Volume per atom, effective hole mass and band gap of crystals that contain aluminium

Table of volume per atom, effective hole mass and band gap, calculated with rVV10 in VASP, covering 11 crystals that contain aluminium.

```
crystal,structure,volume per atom (Å³),hole mass (mₑ),band gap (eV)
Al2GaIn2N5,R3m,13.15,0.332,0.6
Al4TeSeS2,P3m1,25.44,0.313,0.6
AlIn3P4,Cm,25.14,0.155,0.7
Al2B2P3N,P-6m2,18.91,0.972,0.9
ScAl2In2N5,R3m,13.73,0.621,0.9
AlGaS2Br2,Pmm2,23.21,0.651,1.3
AlGaIn2O6,P-6m2,11.77,2.027,1.4
AlGa3P4,Cm,21.09,0.219,1.5
Sc2AlN3,R3,12.83,0.622,2.0
AlB2N3,Fmm2,10.41,1.149,3.0
ScAl3N4,P-43m,11.71,2.117,3.3
```

In crystals whose volume per atom is larger, the band gap is mostly smaller. The trend fails for AlGaS2Br2 and Al2GaIn2N5. Although the volume per atom of AlGaS2Br2 is larger (23.21 Å³, against 13.15 Å³), its band gap is larger, at 1.3 eV against 0.6 eV. AlGa3P4 and ScAl2In2N5 also go against the trend. AlGa3P4 has the larger volume per atom (21.09 Å³ against 13.73 Å³), yet its band gap is larger (1.5 eV against 0.9 eV). Averaged over the 4 crystals that contain indium, the band gap is 0.9 eV. The remaining crystals average 1.8 eV. Matching volume per atom does not mean matching band gap here. AlGaIn2O6 (11.77 Å³) has a band gap of 1.4 eV, ScAl3N4 (11.71 Å³) one of 3.3 eV.

These calculations do not show whether all of these crystals can be made. Some exist only on paper.